Below are 8 crystals that contain antimony. The maximum zone-centre phonon frequency without LO shift and volume per atom shown for them are PBE results from VASP.

| crystal | structure | max. phonon at Γ, no LO shift (cm⁻¹) | volume per atom (Å³) |
|---|---|---|---|
| MgIn2SbP | P6_3mc | 220.4 | 26.931 |
| ZnCdSn2Sb4 | I-4 | 174.4 | 34.403 |
| In2SbP | R3m | 279.7 | 31.307 |
| InSb | wurtzite | 166.1 | 36.510 |
| In3Sb2As | Imm2 | 197.1 | 34.123 |
| BSbO3 | P2_1/m | 1197.5 | 14.721 |
| AlGa4Sb5 | Imm2 | 305.6 | 30.095 |
| Ga2InSb3 | P6_3mc | 198.8 | 32.201 |

In the table, InSb has the largest volume per atom. That value is 36.510 Å³. At the other end sits BSbO3, with 14.721 Å³. The volume per atom and the maximum zone-centre phonon frequency without LO shift tend to go opposite ways. A larger volume per atom usually comes with a lower maximum zone-centre phonon frequency without LO shift. There can be exceptions. Not every pair follows this. For In2SbP, the volume per atom is 31.307 Å³, above the 26.931 Å³ of MgIn2SbP. But the maximum zone-centre phonon frequency without LO shift of In2SbP is 279.7 cm⁻¹, which is higher than the 220.4 cm⁻¹ of MgIn2SbP.